Here we collect 12 crystals of space group I4/mmm together with their mean nearest-neighbour distance, elastic constant C12 and Young's modulus. Every value was calculated with r2SCAN, using VASP.

| crystal | mean nearest-neighbour distance (Å) | C12 (GPa) | Young's modulus (GPa) |
|---|---|---|---|
| K5Ca2P3 | 3.21 | 15.73 | 39.8 |
| K5Sr2P3 | 3.29 | 17.55 | 33.5 |
| Ca4Bi2O | 2.71 | 24.34 | 82.8 |
| Au2Sn | 2.79 | 78.80 | 54.2 |
| HfAl3 | 2.81 | 94.42 | 221.4 |
| VAl3 | 2.65 | 101.47 | 261.0 |
| V2In | 2.63 | 114.46 | 227.0 |
| HfH2 | 2.04 | 115.51 | 72.9 |
| Al2Ru | 2.59 | 116.28 | 329.4 |
| V2Al | 2.57 | 143.05 | 243.6 |
| AlCu2 | 2.52 | 153.51 | 134.5 |
| V2Ga | 2.57 | 158.57 | 234.4 |

The elastic constant C12 is highest for V2Ga, at 158.57 GPa, and lowest for K5Ca2P3, at 15.73 GPa. As a rule of thumb, a larger mean nearest-neighbour distance goes with a lower elastic constant C12 in this table, with some exceptions.

One exception: V2Ga has a larger mean nearest-neighbour distance than HfH2 (2.57 Å against 2.04 Å), while its elastic constant C12 is higher (158.57 GPa against 115.51 GPa). HfAl3 and Ca4Bi2O also go against the tendency. Although HfAl3 has the larger mean nearest-neighbour distance (2.81 Å compared with 2.71 Å), its elastic constant C12 (94.42 GPa) is higher than that of Ca4Bi2O (24.34 GPa). Along V2Al 143.05 GPa, V2Ga 158.57 GPa, V2In 114.46 GPa, where a single element moves down its group, the elastic constant C12 changes direction on the way.